### Table of density of states near the Fermi level and work function for films with (11-20) faces

All values in the table come from PBEsol calculations in GPAW, and they cover the density of states near the Fermi level and work function of 16 films with (11-20) faces. All structures had been relaxed beforehand with r2SCAN.

```
crystal	crystal structure	film	DOS within 0.2 eV of the Fermi level (states/eV per atom)	work function (eV)
MoB2(11-20)	P6/mmm	7.5 Å	0.67	5.36
Ag2O(11-20)	CdI2 type	7.7 Å	0.83	5.19
MoSiC2(11-20)	P3m1	4.6 Å	0.49	4.69
GaIn2Te2Se(11-20)	P3m1	8.4 Å	0.25	4.48
V2AsC(11-20)	P6_3/mmc	4.6 Å	0.95	4.42
HfSe(11-20)	WC type	3.5 Å	1.31	4.23
Sc2BiP(11-20)	P6_3/mmc	5.7 Å	0.56	4.21
V6Mo(11-20)	R-3	5.6 Å	1.66	4.20
Sc4GaPt3(11-20)	R-3m	11.6 Å	0.63	3.76
SrAlSi(11-20)	P-6m2	10.6 Å	0.42	3.63
ZrTi2(11-20)	P-6m2	4.7 Å	1.54	3.58
ScTe(11-20)	NiAs type	10.1 Å	0.88	3.42
Zr2S(11-20)	CdI2 type	10.6 Å	0.90	3.41
Ti6NO2(11-20)	P-31m	5.1 Å	1.37	3.40
GePb2C(11-20)	R3m	6.1 Å	0.33	3.21
SrZrPI(11-20)	R3m	6.0 Å	0.68	2.62
```

- Looking at density of states near the Fermi level, V6Mo(11-20) comes out highest at 1.66 states/eV per atom and GaIn2Te2Se(11-20) lowest at 0.25 states/eV per atom.
- Between the work function and the density of states near the Fermi level there is no clear connection in these results.
- Although HfSe(11-20) and Sc2BiP(11-20) are nearly matched in work function (4.23 eV and 4.21 eV), their density of states near the Fermi level is quite different, 1.31 states/eV per atom for HfSe(11-20) and 0.56 states/eV per atom for Sc2BiP(11-20).